### Calculated density, band gap and lattice parameter a across crystals of space group Pm-3m that contain iodine

Calculations with r2SCAN in VASP supplied the density, band gap and lattice parameter a shown here for 6 crystals of space group Pm-3m that contain iodine. Mean atomic mass is not a calculated result but follows from the chemical formula.

```
crystal  density (g/cm³)  band gap (eV)  a (Å)  mean atomic mass (u)
Li4ICl3             2.74          6.146  5.405                    33
Li4I3Cl             3.69          4.933  5.847                    55
NaLi3I4             3.95          4.916  6.143                    69
Na3LiI4             3.77          4.577  6.360                    73
K4ICl3              2.30          5.216  6.551                    49
K4I3Cl              2.84          4.742  6.943                    72
```

Ranks in mean atomic mass and in band gap run in exact reverse for every entry. Among all entries, Li4ICl3 shows the largest band gap (6.146 eV) and Na3LiI4 the smallest (4.577 eV).